Crystals of space group P6_3/mmc that contain selenium, with calculated volume per atom and density

This entry gives volume per atom and density for 12 crystals of space group P6_3/mmc that contain selenium. The values come from PBE calculations in VASP.

```
crystal    volume per atom (Å³)  density (g/cm³)
Be2Se                     13.96             3.85
Nb2SnSe                   20.10             7.92
CaCrSe3                   22.96             4.76
SnSe3                     23.15             6.38
BeSe3                     23.26             4.39
PtSe3                     23.86             7.51
ZrSeBr                    24.42             5.67
GaBiSe3                   24.64             6.95
GaSbTeSe2                 26.23             6.04
PrGaSe2                   28.54             5.36
Te3Se                     28.77             6.66
Cd2Se3                    32.37             4.74
```

In this table, density and volume per atom show no clear relation. Density in g/cm³ equals 1.6605 times the mean atomic mass in u, divided by the volume per atom in Å³.

Density ranges from 3.85 g/cm³ for Be2Se to 7.92 g/cm³ for Nb2SnSe. For CaCrSe3 and Cd2Se3, the density is close (4.76 g/cm³, 4.74 g/cm³). The volume per atom is 22.96 Å³ for CaCrSe3 and 32.37 Å³ for Cd2Se3.